PET-MAD-S 1.6 calculations in UPET 0.3.1 supply the mean nearest-neighbour distance and density for the 10 crystals that contain molybdenum of this table. The mean atomic mass is not a calculated result but follows from the formula.

\begin{tabular}{lrrrr}
\hline
crystal & structure & mean nearest-neighbour distance (Å) & mean atomic mass (u) & density (g/cm³) \\
\hline
WMo & P4/nmm & 2.74 & 140 & 14.6 \\
Ta3Mo5 & Pmmm & 2.75 & 128 & 12.9 \\
PtIrMo6 & P-4m2 & 2.55 & 120 & 13.0 \\
GaMo6As & Pm-3 & 2.54 & 90 & 9.9 \\
GaMo2 & P6\_3/mmc & 2.60 & 87 & 9.5 \\
WMoSi3Ge & Amm2 & 2.59 & 73 & 8.8 \\
WMo3N4 & Fmm2 & 2.17 & 66 & 10.9 \\
Ti3Mo3Si4 & Amm2 & 2.47 & 54 & 6.2 \\
MoC & zinc blende & 2.03 & 54 & 7.0 \\
Cr2MoO9 & P4/mmm & 1.81 & 29 & 3.9 \\
\hline
\end{tabular}

As a rule, the mean atomic mass is higher where the density is higher, with some exceptions. WMo3N4 runs against this: its density is higher than that of GaMo2 (10.9 g/cm³ against 9.5 g/cm³), yet its mean atomic mass is lower (66 u against 87 u). Despite heavier atoms, GaMo2 has the lower density of the two. Its atoms take up more room, 15.2 Å³ per atom compared with 10.1 Å³ for WMo3N4, and density is mean atomic mass over volume per atom.